Using VASP 6.6.1 at the LDA level, the degree of spin polarisation near the Fermi level, net spin moment per atom and mean nearest-neighbour distance were computed for 7 crystals of space group P-6m2, and the table below reports them.

| crystal | degree of spin polarisation (%) | net moment per atom (μB) | mean nearest-neighbour distance (Å) |
|---|---|---|---|
| NiAu2Pt | 41.6 | 0.1 | 2.6566 |
| CrMoN2 | 33.5 | 0.2 | 2.0584 |
| InTlCo4 | 66.5 | 0.6 | 2.4618 |
| Mn3Cd2Fe3 | 59.6 | 0.9 | 2.3768 |
| Fe3Ge2 | 34.0 | 0.9 | 2.3180 |
| Mn3Fe3Sn2 | 22.7 | 1.3 | 2.4642 |
| Mn3Fe3Pb2 | 43.2 | 1.3 | 2.4615 |

Within this set of crystals, the net spin moment per atom does not depend on the degree of spin polarisation near the Fermi level in any evident manner. A similar degree of spin polarisation near the Fermi level, 33.5 % for CrMoN2 and 34.0 % for Fe3Ge2, does not lead to a similar net spin moment per atom here: the values are 0.2 μB and 0.9 μB. The highest degree of spin polarisation near the Fermi level in this set belongs to InTlCo4 (66.5 %), and the lowest degree of spin polarisation near the Fermi level belongs to Mn3Fe3Sn2 (22.7 %).